## Band gaps across crystals that contain aluminium

Here are 8 crystals that contain aluminium with their band gaps. These values come from revPBE calculations run in FLEUR MaX-R8.1. Before these calculations, the structures had been relaxed with a different method, PBEsol. The mean atomic mass isn't a calculated result. It follows directly from the chemical formula.

```
crystal           band gap (eV)  mean atomic mass (u)
Al2NiRu (P4/mmm)          0.000                  53.4
Al3NiPt (P3m1)            0.000                  66.9
AlAu2 (I4/mmm)            0.000                 140.3
AlCo (CsCl type)          0.000                  43.0
Sc3AlN4 (Pm-3m)           0.417                  27.2
ScAlB2N4 (P3m1)           2.006                  18.7
AlN (rock salt)           4.712                  20.5
Al2O3 (R-3c)              6.210                  20.4
```

As a rough rule, crystals with a larger band gap here tend to have a lower mean atomic mass, though not in every case. AlN and ScAlB2N4 go against the trend. The band gap is larger for AlN (4.712 eV versus 2.006 eV), but the mean atomic mass of AlN (20.5 u) is higher than that of ScAlB2N4 (18.7 u).